Computed birefringence and maximum zone-centre phonon frequency without LO shift of crystals that contain lutetium

The following table covers 13 crystals that contain lutetium and gives their birefringence and maximum zone-centre phonon frequency without LO shift as calculated with PBEsol in the unnamed plane-wave code.

```
crystal    structure  birefringence, extraordinary less ordinary index  max. phonon at Γ, no LO shift (cm⁻¹)
Lu2Hf2O7       Fd-3m                                              0.00                                794.78
LuYAl2O6      P4/mmm                                              0.00                                837.73
LuScV2O8       I-4m2                                              0.21                                924.40
LuNbO4        I4_1/a                                             −0.08                                781.98
LuAl2BiO6     P4/mmm                                             −0.05                                793.84
LuVO4       I4_1/amd                                              0.20                                906.70
Lu2CdSiO6        R-3                                             −0.11                                719.48
Lu2MgHfO6         R3                                             −0.06                                660.13
Ba2LuSbO6      Fm-3m                                              0.00                                745.89
LuScTa2O8      I-4m2                                              0.11                                948.28
KLuS2           R-3m                                             −0.32                                280.71
LuScAs2O8      I-4m2                                              0.16                                883.49
LuYV2O8          I-4                                             −0.11                                829.92
```

The birefringence and the maximum zone-centre phonon frequency without LO shift mostly increase together across the table. Compare Ba2LuSbO6 and LuYV2O8. The birefringence of Ba2LuSbO6 is higher, 0.00 against -0.11, yet its maximum zone-centre phonon frequency without LO shift of 745.89 cm⁻¹ is lower than the 829.92 cm⁻¹ of LuYV2O8. LuScTa2O8 and LuVO4 form another counterexample. LuVO4 carries the higher birefringence of the two, 0.20 to 0.11, yet LuVO4 ends up with a lower maximum zone-centre phonon frequency without LO shift, 906.70 cm⁻¹ versus 948.28 cm⁻¹. The mean maximum zone-centre phonon frequency without LO shift is 918.72 cm⁻¹ over the 3 crystals that contain scandium and 735.12 cm⁻¹ over the others. The maximum zone-centre phonon frequency without LO shift ranges from 280.71 cm⁻¹ for KLuS2 up to 948.28 cm⁻¹ for LuScTa2O8. The calculations say nothing about whether each of these crystals can be made. Some of them exist only on paper.